### Calculated distance to the site's neighbours and change in volume per atom of point defects in crystals that contain phosphorus

The values in this table come from MACE-MPA-0 calculations in MACE 0.3.16 and cover the distance to the site's neighbours and change in volume per atom of 10 point defects in crystals that contain phosphorus.

| crystal | crystal structure | defect | mean distance to neighbours (Å) | change in volume (%) |
|---|---|---|---|---|
| LaFe4P12 | Im-3 | 12.5% Ni | 2.3174 | 0.4 |
| AlGa5As5P | P3m1 | 20% Te | 2.7211 | 4.1 |
| TaNbP2 | Cm | 5.56% Ge | 2.5707 | 0.9 |
| PtP2 | Pa-3 | Ni-doped, cell of 24 atoms | 2.3439 | −1.3 |
| Al5GaSb2P4 | Cm | 20% Mg | 2.6586 | 1.6 |
| Al4Ga4AsP7 | P3m1 | 14.3% Ge | 2.4796 | 1.7 |
| TaP | WC type | 5.56% Te, −1.2% biaxial strain in the (0001) plane | 2.6439 | 1.1 |
| Li2PNO6 | R32 | 12.5% Pt | 2.4256 | 4.9 |
| Lu4Sb3P | Pm-3m | Hf-doped, cell of 32 atoms | 2.9238 | −1.3 |
| Al5GaP6 | Cm | Se-doped, cell of 36 atoms | 2.5475 | 0.4 |

Hf-doped Lu4Sb3P has the largest distance to the site's neighbours in the table, at 2.9238 Å, and LaFe4P12 with 12.5% Ni the smallest, at 2.3174 Å. Sorting by change in volume per atom leaves the distance to the site's neighbours without a recognizable pattern.